## Crystals that contain bismuth: minimum direct gaps

The table below lists the calculated minimum direct gaps of 11 crystals that contain bismuth, obtained with LDA (VWN) in FLEUR. Before these calculations, all structures were relaxed with a different method, PBE+D3(BJ). Mean atomic masses need no calculation of this kind, since they follow from the formula.

```
crystal    structure  minimum direct gap (eV)  mean atomic mass (u)
Bi3SbTe6          Pm                    0.174                   151
BiSbTeSe2        R3m                    0.266                   123
Bi4Te3S3         R3m                    0.275                   131
Bi2Te3          Pnma                    0.287                   160
BiSbS3        P2_1/m                    0.371                    85
Bi2Te2S          R3m                    0.495                   141
BiTeCl        P6_3mc                    1.083                   124
KBiO2           P4mm                    1.158                    70
NaBiO2          P4mm                    1.276                    66
BiI3           P-31m                    2.080                   147
BiI3             R-3                    2.265                   147
```

Within this table, minimum direct gap and mean atomic mass show no clear relation. At the top of the range stands BiI3 (R-3), with a minimum direct gap of 2.265 eV. At the bottom stands Bi3SbTe6, with 0.174 eV.